## Crystals that contain oxygen: band gaps

The table below lists the band gaps of 17 crystals that contain oxygen, calculated with HSE03 in VASP 6.6.1. All calculations used structures that had previously been relaxed with r2SCAN. No calculation is involved in the mean atomic mass, which is fixed by the chemical formula.

```
crystal               mean atomic mass (u)  band gap (eV)
CO2 (P3_121)                         14.67            8.1
SrCaC2O6 (Pmc2_1)                    24.77            6.5
TiSi2GeO8 (C2)                       25.39            6.0
LaHO2 (P2_1/m)                       42.98            5.2
LuGaO3 (P6_3cm)                      58.54            4.4
BaZrAl2O6 (P4/mmm)                   37.85            2.8
Zn4AlInO7 (P6_3/mmc)                 39.64            2.7
NaSbO3 (Pnma)                        38.55            2.7
Sr2MgPb2O7 (P-42_1m)                 60.49            2.6
GaInCdO4 (Imma)                      51.56            2.5
NbBiO4 (Cmmm)                        60.98            2.2
Ba2ScTaO6 (P4/mmm)                   59.66            2.1
La2AlFeO6 (P4/mmm)                   45.66            2.0
MgBiSbO6 (P4_2nm)                    50.12            1.5
Ba2TiPbO6 (Pmm2)                     62.57            1.1
CdBi2O6 (Pmn2_1)                     69.60            0.7
Ba2VInO6 (P4/mmm)                    53.64            0.0
```

- Among the entries, CO2 has the largest band gap, at 8.1 eV, and Ba2VInO6 has the smallest band gap, at 0.0 eV.
- Crystals with a larger band gap tend to have a lower mean atomic mass, although the relation is not strict.
- The trend does not hold for all pairs. The band gap of Sr2MgPb2O7 is larger than that of MgBiSbO6 (2.6 eV against 1.5 eV), but its mean atomic mass is higher (60.49 u against 50.12 u).
- Another case of this kind concerns LuGaO3 and La2AlFeO6. The band gap of LuGaO3, at 4.4 eV, is larger than the 2.0 eV found for La2AlFeO6. Nevertheless, its mean atomic mass is higher, with 58.54 u compared with 45.66 u.
- The 4 crystals that contain barium have a mean band gap of 1.5 eV, compared with 3.6 eV for the remaining ones.